This table summarises the Debye temperature, longitudinal speed of sound and Poisson's ratio of 11 crystals of space group Cm that contain sulfur. Each value comes from a PET-OMAD-S calculation run in UPET 0.3.1.

```
crystal        elastic Debye temperature (K)  longitudinal speed of sound (km/s)  Poisson's ratio
AlGa3Te2S4                               244                                 3.6             0.21
Na2MgSnSe3S                              145                                 3.3             0.41
AlGaSeS2                                 343                                 5.2             0.30
TiSn3Se4S4                               246                                 3.7             0.24
TiSn3TeSe3S4                             228                                 3.5             0.27
Cu2HgGeTeSeS2                            220                                 3.8             0.35
Mg2CdHg3S6                               198                                 3.8             0.37
Cu2HgSiTeSeS2                            235                                 4.0             0.34
Cu2HgSnTeSeS2                            203                                 3.7             0.36
Zn5CdTeSe3S2                             260                                 4.3             0.31
CdHg3S4                                  163                                 3.3             0.39
```

There is a broad tendency for a higher Poisson's ratio to go with a lower Debye temperature. AlGaSeS2 and AlGa3Te2S4 go against this tendency. AlGaSeS2 has the higher Poisson's ratio (0.30 against 0.21), yet its Debye temperature is higher (343 K against 244 K). In the series Cu2HgSiTeSeS2 0.34, Cu2HgGeTeSeS2 0.35, Cu2HgSnTeSeS2 0.36, where only one element changes down a group, the Poisson's ratio rises at every step. The highest Poisson's ratio in the table belongs to Na2MgSnSe3S, at 0.41, and the lowest to AlGa3Te2S4, at 0.21. The 5 crystals that contain mercury have a mean Poisson's ratio of 0.36, compared with 0.29 for the rest.